**Volume per atom, maximum zone-centre phonon frequency without LO shift and transverse speed of sound for crystals of space group P-3m1**

This table lists volume per atom, maximum zone-centre phonon frequency without LO shift and transverse speed of sound for 6 crystals of space group P-3m1. All values were calculated with r2SCAN in the unnamed plane-wave code.

```
crystal    volume per atom (Å³)  max. phonon at Γ, no LO shift (cm⁻¹)  transverse speed of sound (km/s)
ScAlCu2O4                  11.3                                 771.4                             3.537
TaNbC                      14.0                                 630.5                             3.418
BaCd2P2                    25.7                                 258.4                             2.525
Nb2Mo                      17.1                                 199.3                             2.446
BaCd2As2                   27.7                                 162.6                             2.203
BaCd2Sb2                   32.8                                 133.9                             1.787
```

The transverse speed of sound ranges from 1.787 km/s for BaCd2Sb2 to 3.537 km/s for ScAlCu2O4. Every crystal has the same rank in transverse speed of sound as in maximum zone-centre phonon frequency without LO shift. The mean transverse speed of sound is 2.172 km/s for the 3 crystals that contain cadmium. For the remaining crystals it is 3.134 km/s. The series BaCd2P2 2.525 km/s, BaCd2As2 2.203 km/s, BaCd2Sb2 1.787 km/s replaces one element by the next one down its group. Each step lowers the transverse speed of sound.